We calculate the maximum shift of a host atom and defect formation energy of 14 gold vacancies with PBEsol, running Quantum ESPRESSO 7.5, and collect the results in this table.

```
crystal	crystal structure	defect	max. shift of a host atom (Å)	defect formation energy (eV)
Al2Au	antifluorite	Au vacancy, cell of 23 atoms	0.11	3.1
LaAl3Au	I4mm	Au vacancy, cell of 24 atoms	0.27	2.5
Mg6AgAu	P4/mmm	Au vacancy, cell of 31 atoms	0.15	2.1
Li3Au	Fm-3m	Au vacancy, cell of 31 atoms	0.19	1.7
MnAu	CsCl type	Au vacancy, cell of 31 atoms	0.08	1.6
ZnAu	NiAs type	Au vacancy, cell of 31 atoms	0.16	1.2
Ni2AuSn	Heusler	Au vacancy, cell of 31 atoms	0.05	1.1
CsAuCl3	I4/mmm	Au vacancy (2-fold site), cell of 29 atoms	0.44	1.0
Ag3Au	P-6m2	Au vacancy, cell of 35 atoms	0.06	0.9
AgAu2	P-3m1	Au vacancy, cell of 26 atoms	0.05	0.8
AuPd3Sn2	P-3m1	Au vacancy, cell of 35 atoms	0.27	0.5
GaAu5	R32	Au vacancy (next to 10 Au and 2 Ga), cell of 23 atoms	0.17	0.4
Cu3Au	P-6m2	Au vacancy, cell of 35 atoms	0.07	0.3
Au2O	Pn-3m	Au vacancy, cell of 23 atoms	0.30	-0.5
```

The 3 crystals that contain silver have a mean maximum shift of a host atom of 0.09 Å. The others average 0.19 Å. In these data, the maximum shift of a host atom does not follow the defect formation energy in any clear way.

The defects are neutral, and their energies refer to atoms exchanged with the pure elements.